# Formation energy, mean nearest-neighbour distance and density in crystals that contain tin from calculations

For 8 crystals that contain tin, the formation energy, mean nearest-neighbour distance and density were calculated with PET-OMat-S. The calculations were done in UPET 0.3.1. The table shows the results. The calculations did not produce the mean atomic mass. It was worked out from the formula.

```json
[
  {"crystal": "Si3Sn2C3 (Pm)", "formation energy (eV/atom)": 0.69, "mean nearest-neighbour distance (Å)": 1.9429, "density (g/cm³)": 4.3, "mean atomic mass (u)": 45},
  {"crystal": "Si2GeSn5 (I-42m)", "formation energy (eV/atom)": 0.11, "mean nearest-neighbour distance (Å)": 2.6858, "density (g/cm³)": 4.9, "mean atomic mass (u)": 90},
  {"crystal": "Si7Sn (R3m)", "formation energy (eV/atom)": 0.09, "mean nearest-neighbour distance (Å)": 2.3883, "density (g/cm³)": 3.0, "mean atomic mass (u)": 39},
  {"crystal": "SiGe2Sn3 (Cm)", "formation energy (eV/atom)": 0.08, "mean nearest-neighbour distance (Å)": 2.5672, "density (g/cm³)": 5.0, "mean atomic mass (u)": 88},
  {"crystal": "AuSn3 (P4/mmm)", "formation energy (eV/atom)": 0.05, "mean nearest-neighbour distance (Å)": 2.8305, "density (g/cm³)": 8.5, "mean atomic mass (u)": 138},
  {"crystal": "Mn6AlSn (P-6m2)", "formation energy (eV/atom)": 0.02, "mean nearest-neighbour distance (Å)": 2.5479, "density (g/cm³)": 7.4, "mean atomic mass (u)": 59},
  {"crystal": "Cu2ZnSnSe4 (Ama2)", "formation energy (eV/atom)": -0.34, "mean nearest-neighbour distance (Å)": 2.4516, "density (g/cm³)": 5.4, "mean atomic mass (u)": 78},
  {"crystal": "Ni2Pd2Si3Sn (Pm)", "formation energy (eV/atom)": -0.40, "mean nearest-neighbour distance (Å)": 2.3739, "density (g/cm³)": 7.4, "mean atomic mass (u)": 67}
]
```

When the density is higher, the formation energy is usually lower. The trend does not hold for AuSn3 and Cu2ZnSnSe4. AuSn3 has a density of 8.5 g/cm³, while Cu2ZnSnSe4 has 5.4 g/cm³. However, AuSn3 has a formation energy of 0.05 eV/atom, which is higher than the -0.34 eV/atom of Cu2ZnSnSe4.